**Calculated maximum zone-centre phonon frequency without LO shift, density and elastic constant C13 of crystals that contain palladium**

This page gathers maximum zone-centre phonon frequency without LO shift, density and elastic constant C13 for 13 crystals that contain palladium. None of these numbers are measured. They come from SevenNet-l3i5 calculations run in SevenNet 0.13.0.

<table>
<tr><th>crystal</th><th>max. phonon at Γ, no LO shift (cm⁻¹)</th><th>density (g/cm³)</th><th>C13 (GPa)</th></tr>
<tr><td>CoNi6Pd (P4/mmm)</td><td>284</td><td>9.40</td><td>189</td></tr>
<tr><td>Pd2BC2 (I4/mmm)</td><td>1331</td><td>7.50</td><td>162</td></tr>
<tr><td>Co2PdPt (P4mm)</td><td>268</td><td>12.81</td><td>138</td></tr>
<tr><td>Cu6PdSn (P4/mmm)</td><td>224</td><td>9.27</td><td>122</td></tr>
<tr><td>Pd8SiGe3 (P-6m2)</td><td>277</td><td>10.00</td><td>120</td></tr>
<tr><td>CoNi6Pd (R-3m)</td><td>249</td><td>9.34</td><td>117</td></tr>
<tr><td>Co2Ni2Pd (R-3m)</td><td>322</td><td>9.61</td><td>109</td></tr>
<tr><td>TiPd4Ge (P-6m2)</td><td>220</td><td>9.85</td><td>102</td></tr>
<tr><td>GaPd5Pb (R3m)</td><td>197</td><td>11.58</td><td>98</td></tr>
<tr><td>Mn2Ag3Pd3 (I4mm)</td><td>210</td><td>9.67</td><td>92</td></tr>
<tr><td>Cu3Pd3Sn2 (R-3m)</td><td>204</td><td>9.85</td><td>85</td></tr>
<tr><td>FePdSn2 (P6/mmm)</td><td>248</td><td>8.35</td><td>69</td></tr>
<tr><td>In2Pd (P4/mmm)</td><td>163</td><td>8.36</td><td>52</td></tr>
</table>

Crystals with a higher elastic constant C13 tend to have a higher maximum zone-centre phonon frequency without LO shift as well, though not in every case. Compare Co2PdPt with Co2Ni2Pd: Co2PdPt has a higher elastic constant C13 (138 GPa versus 109 GPa), and still its maximum zone-centre phonon frequency without LO shift of 268 cm⁻¹ is lower than the 322 cm⁻¹ of Co2Ni2Pd. The 4 crystals that contain cobalt have a mean elastic constant C13 of 138 GPa. For the others the mean is 100 GPa.